# Volume per atom, elastic constant C13, Young's modulus and elastic constant C12 of crystals of space group P-4m2

For each of 10 crystals of space group P-4m2, we calculated the volume per atom, elastic constant C13, Young's modulus and elastic constant C12 with PET-MAD-S 1.6, using UPET 0.3.1. Calculations of this kind do not show whether all of these crystals can be made, and some of them exist only on paper.

| crystal | volume per atom (Å³) | C13 (GPa) | Young's modulus (GPa) | C12 (GPa) |
|---|---|---|---|---|
| MgZnCd2Te4 | 33.0 | 33.2 | 40.5 | 20.47 |
| GaCuSe2 | 21.8 | 53.0 | 74.8 | 31.92 |
| Na2MgZnAs2 | 21.2 | 21.8 | 68.6 | 11.43 |
| TiTlCuN2 | 16.5 | 36.7 | 84.2 | 93.70 |
| TaW7 | 16.4 | 121.8 | 307.7 | 130.23 |
| ZrSiC2 | 13.2 | 140.9 | 158.9 | 63.51 |
| HfSiC2 | 12.9 | 140.8 | 165.6 | 83.18 |
| InAlN2 | 12.8 | 139.4 | 230.0 | 54.30 |
| TiSiC2 | 11.7 | 142.1 | 214.8 | 71.16 |
| AlBN2 | 8.0 | 164.4 | 462.3 | 39.01 |

Where the Young's modulus is higher, the volume per atom is usually smaller. The rule does not hold for every pair. Although TaW7 has the higher Young's modulus (307.7 GPa, compared with 165.6 GPa for HfSiC2), its volume per atom of 16.4 Å³ is larger than the 12.9 Å³ of HfSiC2. Along TiSiC2 214.8 GPa, ZrSiC2 158.9 GPa, HfSiC2 165.6 GPa, where one element moves down its group, the Young's modulus does not change in one direction.